## Computed maximum zone-centre phonon frequency without LO shift, mean nearest-neighbour distance and formation energy of selected crystals of three elements

This table collects calculated maximum zone-centre phonon frequency without LO shift, mean nearest-neighbour distance and formation energy for 12 crystals of three elements. The calculations were carried out in UPET 0.3.1 with PET-OMat-S.

| crystal | structure | max. phonon at Γ, no LO shift (cm⁻¹) | mean nearest-neighbour distance (Å) | formation energy (eV/atom) |
|---|---|---|---|---|
| GeSiC2 | R3m | 786 | 1.91 | 0.065 |
| ScMoN3 | P4mm | 904 | 1.92 | -0.794 |
| TiMoN2 | C2 | 603 | 2.09 | -1.003 |
| ScInN2 | C2/m | 559 | 2.28 | -0.811 |
| HfTiS4 | P2_1/m | 347 | 2.49 | -1.326 |
| ZrSiGe2 | Amm2 | 328 | 2.53 | -0.094 |
| Mg3SeS2 | I4/mmm | 270 | 2.60 | -1.352 |
| PdIrGe2 | P2_1 | 204 | 2.63 | -0.254 |
| Ta6GeSn | Pm-3 | 209 | 2.69 | -0.087 |
| CuSbTe2 | R3m | 180 | 2.70 | 0.069 |
| Cd2TeSe | P3m1 | 162 | 2.74 | -0.526 |
| TiZnSn | P6_3/mmc | 187 | 2.76 | -0.105 |

Of the crystals in the table, ScMoN3 has the highest maximum zone-centre phonon frequency without LO shift (904 cm⁻¹) and Cd2TeSe has the lowest maximum zone-centre phonon frequency without LO shift (162 cm⁻¹). In most cases a larger mean nearest-neighbour distance goes with a lower maximum zone-centre phonon frequency without LO shift. ScMoN3 and GeSiC2 are a case where the tendency fails, since ScMoN3 has the larger mean nearest-neighbour distance (1.92 Å compared with 1.91 Å) but a maximum zone-centre phonon frequency without LO shift that is higher (904 cm⁻¹ compared with 786 cm⁻¹). The 3 crystals that contain nitrogen have a mean maximum zone-centre phonon frequency without LO shift of 689 cm⁻¹, whereas the others have a mean of 297 cm⁻¹.